## Crystals that contain oxygen: calculated mean nearest-neighbour distance and density

For this exercise we took 8 crystals that contain oxygen and calculated their mean nearest-neighbour distance and density with SevenNet-0, using SevenNet. The results are in the table.

\begin{tabular}{lrrr}
\hline
crystal & structure & mean nearest-neighbour distance (Å) & density (g/cm³) \\
\hline
SnO2 & Pa-3 & 2.11 & 7.2 \\
Y2TaN3O & Immm & 2.07 & 7.2 \\
AlAgO2 & P6\_3/mmc & 1.99 & 6.1 \\
HfTi2VO8 & Cmm2 & 1.94 & 5.6 \\
MgZn2Cd2O5 & Cm & 2.04 & 5.4 \\
MgZnNi4O8 & I-4 & 1.89 & 5.2 \\
LaSc3B4O12 & R32 & 1.54 & 3.7 \\
KSrSiO3F & P-6m2 & 1.98 & 2.8 \\
\hline
\end{tabular}

When we sorted the crystals by mean nearest-neighbour distance, the density mostly rose along with it: where the mean nearest-neighbour distance was larger, the density was usually higher too. Not all crystals followed this. Compared with MgZnNi4O8, KSrSiO3F had a larger mean nearest-neighbour distance, 1.98 Å against 1.89 Å, and still a lower density, 2.8 g/cm³ against 5.2 g/cm³. The mean nearest-neighbour distance alone did not fix the density. For example, AlAgO2 (1.99 Å) and KSrSiO3F (1.98 Å) were very close in mean nearest-neighbour distance, but their density values, 6.1 g/cm³ and 2.8 g/cm³, were clearly apart.